# A table of maximum gap near the Fermi level and maximum atomic spin moment for point defects in crystals that contain oxygen

For 8 point defects in crystals that contain oxygen, the maximum gap near the Fermi level and maximum atomic spin moment were calculated with TASK in GPAW, and the table gathers the results. All geometries had first been relaxed with r2SCAN, a different method from the one used here.

| crystal | crystal structure | defect | max. gap near the Fermi level (eV) | max. spin moment of an atom (μB) |
|---|---|---|---|---|
| YBi2ClO4 | P4/mmm | 25% Cd | 2.696 | 0.1 |
| La2O3 | P-3m1 | Pb-doped, cell of 45 atoms | 3.850 | 0.2 |
| YAlO3 | R32 | 16.7% N | 3.523 | 0.3 |
| ZnIn4CdO8 | F-43m | 12.5% N | 1.506 | 0.3 |
| TiGeO4 | Cmmm | 25% N | 1.145 | 0.4 |
| HfGe3O8 | Cmmm | 12.5% N | 2.521 | 0.4 |
| MgZn2O3 | P3m1 | 16.7% N | 0.974 | 0.4 |
| NbPO5 | P4/nmm | Sn-doped, cell of 28 atoms | 3.954 | 0.5 |

No other crystal in the table reaches the maximum gap near the Fermi level of Sn-doped NbPO5, 3.954 eV, and none falls below that of MgZn2O3 with 16.7% N, 0.974 eV. As far as this table goes, maximum gap near the Fermi level and maximum atomic spin moment appear unrelated.